I ran WC calculations in SIESTA for 13 crystals of space group P6_3/mmc, and the table gives their density of states near the Fermi level and volume per atom. The mean atomic mass is fixed by the formula of each crystal, so it is not an output of the calculations.

| crystal | mean atomic mass (u) | DOS within 0.2 eV of the Fermi level (states/eV per atom) | volume per atom (Å³) |
|---|---|---|---|
| MgGaAu2 | 122.0 | 0.22 | 18.10 |
| In | 114.8 | 0.45 | 25.82 |
| Ag | 107.9 | 0.27 | 16.86 |
| NaAuAs | 98.3 | 0.64 | 22.35 |
| MoAs | 85.4 | 0.51 | 16.17 |
| ZrAs | 83.1 | 0.31 | 20.08 |
| ZrNi2Sn | 81.8 | 0.69 | 15.58 |
| Zr2InC | 77.3 | 0.28 | 18.06 |
| MoP | 63.5 | 0.44 | 14.33 |
| Ti2InC | 55.6 | 0.31 | 14.84 |
| MoN | 55.0 | 0.39 | 9.93 |
| YMg2 | 45.8 | 0.95 | 25.94 |
| Li3Ag | 32.2 | 0.36 | 16.35 |

The density of states near the Fermi level is highest for YMg2 (0.95 states/eV per atom) and lowest for MgGaAu2 (0.22 states/eV per atom). Across the table, the density of states near the Fermi level and the mean atomic mass vary without a clear pattern between them. Along MoN 0.39 states/eV per atom, MoP 0.44 states/eV per atom, MoAs 0.51 states/eV per atom, where one element moves down its group, the density of states near the Fermi level rises step by step.